Values of substitution energy and change in volume per atom for 9 tellurium-doped crystals are given below. They were computed with VASP using PBE.

```
crystal      crystal structure                      defect  substitution energy (eV)  change in volume (%)
Ga3Sb2As                  P3m1  Te-doped, cell of 24 atoms                      0.07                 1.591
Cd3SeS2                     C2  Te-doped, cell of 24 atoms                      0.53                 2.342
ZnCdSe2                   P3m1  Te-doped, cell of 36 atoms                      0.64                 1.198
La4BiSb3                 Pm-3m  Te-doped, cell of 32 atoms                     −1.43                −0.270
CsMn2P2                 I4/mmm  Te-doped, cell of 25 atoms                      0.93                 2.453
LaCuSO                  P4/nmm  Te-doped, cell of 32 atoms                      0.85                 2.769
Cd4Se3S                  P-43m  Te-doped, cell of 32 atoms                      0.38                 2.043
Sn2SeS3                   Imm2  Te-doped, cell of 24 atoms                      0.56                 1.780
Al3InSb2AsP               Pmm2  Te-doped, cell of 32 atoms                      0.74                 2.373
```

A larger change in volume per atom mostly goes with a higher substitution energy. The tendency does not hold for Te-doped Cd4Se3S compared with Te-doped ZnCdSe2. Although Te-doped Cd4Se3S has the larger change in volume per atom (2.043 %, against 1.198 % for Te-doped ZnCdSe2), its substitution energy of 0.38 eV is lower than the 0.64 eV of Te-doped ZnCdSe2. The largest change in volume per atom in the table is that of Te-doped LaCuSO (2.769 %), the smallest that of Te-doped La4BiSb3 (−0.270 %). Mean change in volume per atom: 1.231 % for the 3 crystals that contain antimony, 2.098 % for the rest. All defects are neutral, and defect energies are given relative to the pure elements as the source and sink of atoms.